# Formation energy and band gap of crystals of space group Pm that contain sulfur

For 8 crystals of space group Pm that contain sulfur, we calculated the formation energy and band gap with PBEsol in GPAW, and the results are collected in the table below. Mean atomic masses were taken from the formulas and are not results of the calculations.

\begin{tabular}{lrrr}
\hline
crystal & formation energy (eV/atom) & mean atomic mass (u) & band gap (eV) \\
\hline
BaSnC2S2N2Cl2 & -0.6491 & 44.31 & 2.463 \\
Y4S3O3 & -2.8750 & 49.98 & 2.161 \\
Cd2Ag4GeSnS8 & -0.3549 & 69.01 & 0.334 \\
Pt2Sn2Te2Se3S3 & -0.3667 & 101.32 & 0.000 \\
TaNbS5 & -0.6575 & 62.02 & 0.000 \\
Fe2Sb2PS & -0.3562 & 69.71 & 0.000 \\
Pt3SnTe2Se3S3 & -0.3478 & 107.69 & 0.000 \\
Zn2Hg2Te3S & -0.2687 & 118.35 & 0.000 \\
\hline
\end{tabular}

Crystals with a higher mean atomic mass tend to have a higher formation energy as well. For Pt2Sn2Te2Se3S3 and Cd2Ag4GeSnS8, the trend does not hold: the mean atomic mass is 101.32 u for Pt2Sn2Te2Se3S3 and 69.01 u for Cd2Ag4GeSnS8, whereas the formation energy is −0.3667 eV/atom and −0.3549 eV/atom, respectively, so the formation energy of Pt2Sn2Te2Se3S3 is lower. Of all entries, Zn2Hg2Te3S has the highest formation energy (−0.2687 eV/atom) and Y4S3O3 the lowest (−2.8750 eV/atom).